Table of lattice parameter a and band gap for crystals of space group R-3m that contain fluorine

The lattice parameter a and band gap of 9 crystals of space group R-3m that contain fluorine are given in the table. All of them were obtained from calculations with LDA in GPAW.

```
crystal  a (Å)  band gap (eV)
NaYF4    3.822           6.81
NaGaF4   3.579           4.40
LuOF     3.668           5.13
NaBiF4   4.001           4.44
RbLaF4   4.152           6.57
NaTlF4   3.880           2.75
NaInF4   3.752           4.29
LiHF2    2.911           8.12
YOF      3.721           4.98
```

Of the crystals in the table, RbLaF4 has the largest lattice parameter a (4.152 Å) and LiHF2 the smallest lattice parameter a (2.911 Å). There is no clear pattern linking the lattice parameter a to the band gap in these data. Take NaGaF4 3.579 Å, NaInF4 3.752 Å, NaTlF4 3.880 Å. Only one element is replaced each time, by the next one down the same group, and the lattice parameter a goes up at each step.